# Band gaps in a set of crystals of space group R-3m

For 10 crystals of space group R-3m, the band gaps were calculated with HSE06@PBE, using GPAW 26.7.0, and are listed in the table. The structures used here come from an earlier relaxation with PBE. The mean atomic mass comes from the formula of each crystal rather than from the calculations.

| crystal | mean atomic mass (u) | band gap (eV) |
|---|---|---|
| NaLiCl2 | 25 | 6.719 |
| LaAgTe2 | 125 | 1.921 |
| Mg4CdO5 | 29 | 3.769 |
| Mg3ZnSi2O8 | 23 | 5.474 |
| KLuS2 | 70 | 3.425 |
| CsLuS2 | 93 | 3.141 |
| ZrRuN2 | 55 | 1.663 |
| NaLuS2 | 66 | 3.412 |
| InP | 73 | 1.101 |
| RbLuS2 | 81 | 3.400 |

In most cases, a crystal whose band gap is larger has a lower mean atomic mass. For RbLuS2 and ZrRuN2, the relation is reversed. The band gap of RbLuS2 is larger (3.400 eV against 1.663 eV), but its mean atomic mass is higher (81 u against 55 u).